**Data for films with (11-20) faces: work function, mean nearest-neighbour distance and surface energy**

The 10 films with (11-20) faces below are listed with their work function, mean nearest-neighbour distance and surface energy, computed by PBEsol in the unnamed plane-wave code.

| crystal | crystal structure | film | work function (eV) | mean nearest-neighbour distance (Å) | surface energy (J/m²) |
|---|---|---|---|---|---|
| HfVN2(11-20) | P-6m2 | 5.3 Å | 2.893 | 1.994 | 1.5 |
| Ta2CS(11-20) | R-3m | 11.3 Å | 4.026 | 2.243 | 2.3 |
| SnPb2Se3(11-20) | P-3m1 | 6.4 Å | 4.113 | 2.890 | 0.6 |
| NbSiC2(11-20) | R3m | 4.8 Å | 4.329 | 1.885 | 2.0 |
| Ta2AsP(11-20) | P-6m2 | 8.3 Å | 4.342 | 2.499 | 2.6 |
| CoAgO2(11-20) | R-3m | 4.3 Å | 4.630 | 1.880 | 1.6 |
| TiNbAl2Ru4(11-20) | R-3m | 8.6 Å | 4.664 | 2.551 | 2.7 |
| TiNiSi4(11-20) | R-3m | 5.5 Å | 4.681 | 2.322 | 1.7 |
| TiB2(11-20) | P6/mmm | 10.6 Å | 4.753 | 1.929 | 4.5 |
| CoNiSi4(11-20) | R-3m | 5.7 Å | 4.936 | 2.288 | 1.9 |

Sorting by mean nearest-neighbour distance does not bring the values of work function into any recognizable order. Extremes of mean nearest-neighbour distance: maximum 2.890 Å (SnPb2Se3(11-20)), minimum 1.880 Å (CoAgO2(11-20)).